Crystals that contain copper and their elastic constant C12, elastic constant C13, minimum optical phonon frequency and elastic constant C11

We calculated the elastic constant C12, elastic constant C13, minimum optical phonon frequency and elastic constant C11 of 7 crystals that contain copper with PET-OMat-S in UPET 0.3.1. The results are collected in the table below.

```
crystal	structure	C12 (GPa)	C13 (GPa)	min. optical phonon at Γ (cm⁻¹)	C11 (GPa)
Al6Cu2Ru	P-3m1	79	73.08	81	146.30
CuAsTe2	P-4m2	59	28.41	50	79.42
CuAu2Sn	P3m1	86	87.91	57	85.12
AlNi2Cu	P3m1	128	84.19	74	284.27
Cu4W	I4/m	150	144.36	129	211.14
CuAuSn2	P-6m2	60	51.11	43	95.08
ZrCuPb2	P4/nmm	56	59.00	22	117.27
```

The highest elastic constant C12 in the table belongs to Cu4W (150 GPa), and the lowest to ZrCuPb2 (56 GPa). In general, the minimum optical phonon frequency is higher where the elastic constant C12 is higher, although there are exceptions. Compare CuAu2Sn and Al6Cu2Ru. CuAu2Sn has the higher elastic constant C12, 86 GPa against 79 GPa. Its minimum optical phonon frequency, however, is lower: 57 cm⁻¹ against 81 cm⁻¹.